The table below lists the elastic constant C11, elastic constant C13 and mean nearest-neighbour distance of 10 crystals of three elements, all calculated with PET-OMat-S in UPET 0.3.1.

| crystal | structure | C11 (GPa) | C13 (GPa) | mean nearest-neighbour distance (Å) |
|---|---|---|---|---|
| ZnRuP2 | R3m | 108 | 73.24 | 2.28 |
| Ni2Cu4Pt | R3m | 304 | 108.75 | 2.52 |
| ZnSnAs2 | I-42d | 73 | 39.10 | 2.54 |
| HfWTe8 | P422 | 57 | 11.20 | 2.87 |
| In2AsP | P-4m2 | 97 | 39.93 | 2.62 |
| ZrNbO4 | P-4m2 | 338 | 60.48 | 2.08 |
| ZrNiSi2 | P4/mmm | 179 | 92.33 | 2.72 |
| Fe2Co3Pd3 | P-4m2 | 158 | 107.00 | 2.58 |
| HfFeO3 | R-3 | 264 | 95.07 | 2.06 |
| CdPb2Cl6 | P-31m | 48 | 26.02 | 2.75 |

In general, the elastic constant C11 rises with the elastic constant C13, though not in every case. A case that does not fit is the comparison of Fe2Co3Pd3 (elastic constant C13 107.00 GPa, elastic constant C11 158 GPa) with ZrNbO4 (elastic constant C13 60.48 GPa, elastic constant C11 338 GPa), where the higher elastic constant C13 is accompanied by a lower elastic constant C11. The highest elastic constant C11 in the table belongs to ZrNbO4 (338 GPa), and the lowest to CdPb2Cl6 (48 GPa).